### Point defects in crystals that contain oxygen: maximum gap near the Fermi level and maximum atomic spin moment

Here we look at 8 point defects in crystals that contain oxygen. For each one, the table gives the maximum gap near the Fermi level and maximum atomic spin moment, calculated with LDA using CP2K. The crystal structures used here were relaxed beforehand with a different method, PBEsol.

| crystal | crystal structure | defect | max. gap near the Fermi level (eV) | max. spin moment of an atom (μB) |
|---|---|---|---|---|
| AlGaO3 | R3 | Ga vacancy (6-fold site), cell of 39 atoms | 3.70 | 0.32 |
| ZrO2 | I4_1/amd | Zr vacancy, cell of 29 atoms | 3.37 | 0.66 |
| ScAl2GaO6 | R3 | Ge-doped, cell of 40 atoms | 2.99 | 0.51 |
| Zn2Al3GaO8 | R-3m | N-doped, cell of 28 atoms | 2.54 | 0.61 |
| Ga2O3 | R-3c | Zn-doped, cell of 40 atoms | 2.38 | 0.12 |
| Y3AlO6 | R3 | Co-doped, cell of 40 atoms | 1.51 | 2.95 |
| MnGeO3 | R-3 | Bi-doped, cell of 40 atoms | 0.82 | 4.68 |
| MnO | R-3m | Fe-doped, −3.6% biaxial strain in the (0001) plane, cell of 28 atoms | 0.50 | 4.53 |

In this table, a larger maximum gap near the Fermi level mostly comes with a smaller maximum atomic spin moment. We should read this as a tendency, since not every pair of crystals follows it. We can see an exception when we compare the Zr vacancy in ZrO2 with Zn-doped Ga2O3. The Zr vacancy in ZrO2 has the larger maximum gap near the Fermi level (3.37 eV against 2.38 eV), and yet its maximum atomic spin moment of 0.66 μB is larger than the 0.12 μB of Zn-doped Ga2O3.